Computed elastic constant C44, Debye temperature and elastic constant C11 of crystals of three elements

Below are the elastic constant C44, Debye temperature and elastic constant C11 of 8 crystals of three elements, all calculated with PBEsol using GPAW 26.7.0.

| crystal | structure | C44 (GPa) | elastic Debye temperature (K) | C11 (GPa) |
|---|---|---|---|---|
| Hf3TaC4 | Pm-3m | 189.7 | 574.43 | 613.5 |
| TaFeSb | half-Heusler | 83.5 | 372.55 | 355.3 |
| AlCuO2 | R-3m | 34.4 | 612.06 | 307.9 |
| Al2NiCu | P-6m2 | 81.3 | 491.57 | 199.8 |
| Ca4P2O | I4/mmm | 40.9 | 497.25 | 148.2 |
| CdSiP2 | I-42d | 54.5 | 383.66 | 124.4 |
| NaZnP | half-Heusler | 12.1 | 302.67 | 111.9 |
| Hg4TeS3 | P3m1 | 11.1 | 147.53 | 72.3 |

In this set, AlCuO2 has the highest Debye temperature and Hg4TeS3 the lowest Debye temperature, with values of 612.06 K and 147.53 K. Crystals with a higher elastic constant C11 mostly have a higher Debye temperature as well. An exception to this is TaFeSb. Its elastic constant C11 (355.3 GPa) is higher than that of Ca4P2O (148.2 GPa), yet its Debye temperature (372.55 K) is lower than the 497.25 K of Ca4P2O.